Below are 19 crystals of space group Pm-3m that contain nitrogen. Their volume per atom and density were calculated using PBE as implemented in the unnamed code. The mean atomic mass is not a calculated result but follows from the formula.

<table>
<tr><th>crystal</th><th>volume per atom (Å³)</th><th>mean atomic mass (u)</th><th>density (g/cm³)</th></tr>
<tr><td>Ba3N2</td><td>29.8</td><td>88.0</td><td>4.9</td></tr>
<tr><td>Zn3PbN</td><td>28.8</td><td>83.5</td><td>4.8</td></tr>
<tr><td>Mg3ZrN</td><td>17.6</td><td>35.6</td><td>3.4</td></tr>
<tr><td>Cu3N</td><td>14.0</td><td>51.2</td><td>6.1</td></tr>
<tr><td>Ca3WN4</td><td>12.6</td><td>45.0</td><td>5.9</td></tr>
<tr><td>Al3N2</td><td>12.6</td><td>21.8</td><td>2.9</td></tr>
<tr><td>Ga4AsN3</td><td>12.6</td><td>49.5</td><td>6.5</td></tr>
<tr><td>ZrAl3B3N</td><td>11.8</td><td>27.3</td><td>3.8</td></tr>
<tr><td>Zr3AlN4</td><td>11.6</td><td>44.6</td><td>6.4</td></tr>
<tr><td>Zr3TiN4</td><td>11.6</td><td>47.2</td><td>6.8</td></tr>
<tr><td>Hf3TiN4</td><td>11.3</td><td>79.9</td><td>11.7</td></tr>
<tr><td>Be3SbN</td><td>10.9</td><td>32.6</td><td>5.0</td></tr>
<tr><td>Fe4N</td><td>10.8</td><td>47.5</td><td>7.3</td></tr>
<tr><td>Ga3InN4</td><td>10.7</td><td>47.5</td><td>7.4</td></tr>
<tr><td>YAl3N4</td><td>10.6</td><td>28.2</td><td>4.4</td></tr>
<tr><td>Be6N</td><td>10.0</td><td>9.7</td><td>1.6</td></tr>
<tr><td>Ti3WN4</td><td>9.7</td><td>47.9</td><td>8.2</td></tr>
<tr><td>VAl3N4</td><td>8.7</td><td>23.5</td><td>4.5</td></tr>
<tr><td>CrAl3N4</td><td>8.6</td><td>23.6</td><td>4.5</td></tr>
</table>

At the top end, Hf3TiN4 reaches a density of 11.7 g/cm³, and at the bottom end Be6N has 1.6 g/cm³. Crystals with a higher mean atomic mass tend to have a higher density as well. The tendency does not hold for Zn3PbN against Zr3TiN4: the mean atomic mass is higher for Zn3PbN (83.5 u against 47.2 u), whereas its density is lower (4.8 g/cm³ against 6.8 g/cm³). The lower density of Zn3PbN comes from the room its atoms occupy, 28.8 Å³ per atom against 11.6 Å³ for Zr3TiN4, which outweighs their greater mass. Of the crystals listed, 3 contain titanium. Their mean density is 8.9 g/cm³, compared with 5.0 g/cm³ for the rest.